# Computed effective hole mass, effective electron mass and band gap for crystals of four elements

This table lists the effective hole mass, effective electron mass and band gap of 15 crystals of four elements, calculated with LDA in PySCF 2.15.1. These calculations start from structures that were relaxed with PBEsol beforehand. No calculation is needed for the mean atomic mass, since the formula fixes it.

| crystal | structure | mean atomic mass (u) | hole mass (mₑ) | electron mass (mₑ) | band gap (eV) |
|---|---|---|---|---|---|
| Cs2LaAgCl6 | Fm-3m | 72.5 | 0.780 | 0.376 | 3.3 |
| InTlAg2I4 | I422 | 130.3 | 0.434 | 0.363 | 0.7 |
| Al2InAsP2 | P3m1 | 50.9 | 0.237 | 0.338 | 1.3 |
| Cs2AgSbCl6 | Fm-3m | 70.8 | 0.342 | 0.338 | 1.0 |
| Cs3BiSbBr9 | P3m1 | 103.5 | 1.012 | 0.335 | 2.1 |
| Ca2AlSbO6 | Fm-3m | 32.5 | 0.933 | 0.322 | 2.4 |
| Sc2AlGaN4 | P3m1 | 30.3 | 3.192 | 0.302 | 2.7 |
| TlPbI2Br | P2_1/m | 149.1 | 0.329 | 0.275 | 1.5 |
| YAl2GaN4 | P-42m | 33.6 | 1.591 | 0.242 | 1.9 |
| Al2GaInN4 | P-42m | 36.8 | 0.492 | 0.215 | 2.0 |
| RbPbI2Br | P4/mmm | 125.3 | 0.112 | 0.143 | 1.1 |
| GaInCdSe4 | P222 | 87.5 | 0.234 | 0.107 | 0.7 |
| AlGaIn2N4 | P3m1 | 47.8 | 0.291 | 0.100 | 0.5 |
| Al3GaSb2As2 | P-4m2 | 68.0 | 0.144 | 0.067 | 0.7 |
| Al2InSb2As | I-4m2 | 81.2 | 0.090 | 0.042 | 0.4 |

The largest band gap in the table belongs to Cs2LaAgCl6, at 3.3 eV, and the smallest band gap belongs to Al2InSb2As, at 0.4 eV. Crystals with a larger band gap tend to have a larger effective hole mass as well. Al2InAsP2 doesn't follow this tendency: its band gap is larger than that of InTlAg2I4 (1.3 eV against 0.7 eV), yet its effective hole mass is smaller (0.237 mₑ against 0.434 mₑ). RbPbI2Br breaks the pattern too when set against AlGaIn2N4. Its band gap is larger (1.1 eV compared with 0.5 eV), but the effective hole mass of RbPbI2Br (0.112 mₑ) is smaller than that of AlGaIn2N4 (0.291 mₑ). The 6 crystals that contain indium have a mean band gap of 0.9 eV, the others one of 1.9 eV.